Below are density of states near the Fermi level and density of 9 crystals of space group Cmmm. All values come from TM calculations in VASP.

```
crystal  DOS within 0.2 eV of the Fermi level (states/eV per atom)  density (g/cm³)
Cu3Ag                                                        0.299              9.7
ScWO4                                                        0.326              6.9
LaWO4                                                        0.402              7.4
Hf4CN                                                        0.441             13.1
LuWO4                                                        0.446              9.2
Ti4CN                                                        0.547              4.8
Zr4CN                                                        0.616              6.6
AgPd3                                                        1.114             11.7
AuPd3                                                        1.459             14.0
```

The highest density is found for AuPd3 and the lowest density for Ti4CN, at 14.0 g/cm³ and 4.8 g/cm³. In this set, the density does not follow the density of states near the Fermi level in any clear way. The density increases at every step down the group: Ti4CN 4.8 g/cm³, Zr4CN 6.6 g/cm³, Hf4CN 13.1 g/cm³. Hf4CN and LuWO4 match closely in density of states near the Fermi level, at 0.441 states/eV per atom and 0.446 states/eV per atom, while their density values, 13.1 g/cm³ and 9.2 g/cm³, are clearly apart.